# Formation energy and effective hole mass for a set of crystals of space group I-4

Calculations with r2SCAN+D3(BJ)-ATM in the unnamed plane-wave code provided the formation energy and effective hole mass of 15 crystals of space group I-4, which are summarized in the table below.

```
crystal     formation energy (eV/atom)  hole mass (mₑ)
LuYV2O8                         −3.275            2.15
ZrHfTiGeO8                      −3.124            1.82
YV2AlO8                         −2.885            1.72
YV2InO8                         −2.769            2.35
YV2GaO8                         −2.678            1.81
AlGaAg2S4                       −0.823            0.76
MgAg2GeSe4                      −0.535            0.38
Mg2SiGeP4                       −0.462            0.36
MgCdSi2P4                       −0.407            0.37
MgZnSiGeP4                      −0.385            0.34
In5As4P                         −0.370            0.06
CaCdSn2P4                       −0.345            0.33
Zn2SiGeP4                       −0.343            0.29
SrCdSn2P4                       −0.316            0.23
MgCdSn2P4                       −0.292            0.27
```

There is a general tendency for the effective hole mass to be smaller in crystals whose formation energy is higher. Against this trend, YV2InO8 has a higher formation energy than ZrHfTiGeO8 (−2.769 eV/atom versus −3.124 eV/atom), and still the effective hole mass of YV2InO8 is larger: 2.35 mₑ against 1.82 mₑ.

The formation energy ranges from −3.275 eV/atom for LuYV2O8 to −0.292 eV/atom for MgCdSn2P4. The mean formation energy is −0.428 eV/atom for the crystals outside the group of 5 that contain oxygen, and −2.946 eV/atom within that group. For YV2AlO8 −2.885 eV/atom, YV2GaO8 −2.678 eV/atom, YV2InO8 −2.769 eV/atom, where a single element is exchanged for heavier members of its group, the formation energy shows no steady trend.